## Change in volume per atom, density of states near the Fermi level and distance to the site's neighbours of point defects in crystals that contain nickel

The values of change in volume per atom, density of states near the Fermi level and distance to the site's neighbours in this table are calculated, not measured. They come from PBEsol runs in VASP 6.6.1 for 6 point defects in crystals that contain nickel.

```
crystal     crystal structure                                             defect  change in volume (%)  DOS within 0.4 eV of the Fermi level (states/eV per atom)  mean distance to neighbours (Å)
Al6CoNiCu2               P3m1                         Au-doped, cell of 30 atoms                 1.521                                                      0.237                             2.65
Al5Ni3                 P4/mmm                                           16.7% Au                 4.600                                                      0.382                             2.79
NiAg2Sn                P4/nmm                                             25% Cd                 2.875                                                      0.407                             2.92
TaNi2                  I4/mmm                                           11.1% Ti                -0.597                                                      0.486                             2.56
Ni6SiGe                P4/mmm                                           4.17% Al                 1.058                                                      0.500                             2.48
NiS                 NiAs type  8.33% P, −1.5% biaxial strain in the (0001) plane                -0.131                                                      0.668                             2.26
```

Of all entries, Al5Ni3 with 16.7% Au shows the largest change in volume per atom (4.600 %). The smallest change in volume per atom belongs to TaNi2 with 11.1% Ti (-0.597 %). Sorting by distance to the site's neighbours roughly sorts by change in volume per atom in the same direction. The match is not exact. NiAg2Sn with 25% Cd and Al5Ni3 with 16.7% Au do not fit the tendency. The distance to the site's neighbours is 2.92 Å for NiAg2Sn with 25% Cd and 2.79 Å for Al5Ni3 with 16.7% Au. The change in volume per atom is 2.875 % for NiAg2Sn with 25% Cd and 4.600 % for Al5Ni3 with 16.7% Au, so the change in volume per atom of NiAg2Sn with 25% Cd is smaller.